Data memo: density of states near the Fermi level and lattice parameter a of crystals with the rock-salt structure

Calculations with r2SCAN in VASP gave the density of states near the Fermi level and lattice parameter a shown below for 12 crystals with the rock-salt structure. The mean atomic mass is given for reference. It comes from the formula, not from the calculations.

| crystal | DOS within 0.2 eV of the Fermi level (states/eV per atom) | mean atomic mass (u) | a (Å) |
|---|---|---|---|
| HoSe | 1.961 | 121.95 | 5.77 |
| VSi | 0.914 | 39.51 | 4.87 |
| TiAs | 0.764 | 61.39 | 5.18 |
| CoSi | 0.648 | 43.51 | 4.63 |
| PdSe | 0.562 | 92.70 | 5.25 |
| ZrAs | 0.495 | 83.07 | 5.46 |
| HoSb | 0.481 | 143.34 | 6.20 |
| HfAs | 0.441 | 126.71 | 5.39 |
| GaSi | 0.398 | 48.90 | 5.19 |
| TiC | 0.129 | 29.94 | 4.33 |
| LuBi | 0.112 | 191.97 | 6.21 |
| LaBi | 0.085 | 173.94 | 6.66 |

Crystals with a larger lattice parameter a mostly have a higher mean atomic mass as well. One exception is HoSe against HfAs: HoSe has the larger lattice parameter a (5.77 Å against 5.39 Å), yet its mean atomic mass is lower (121.95 u against 126.71 u). The 3 crystals that contain silicon have a mean lattice parameter a of 4.90 Å. The others average 5.61 Å. The lattice parameter a ranges from 4.33 Å for TiC to 6.66 Å for LaBi.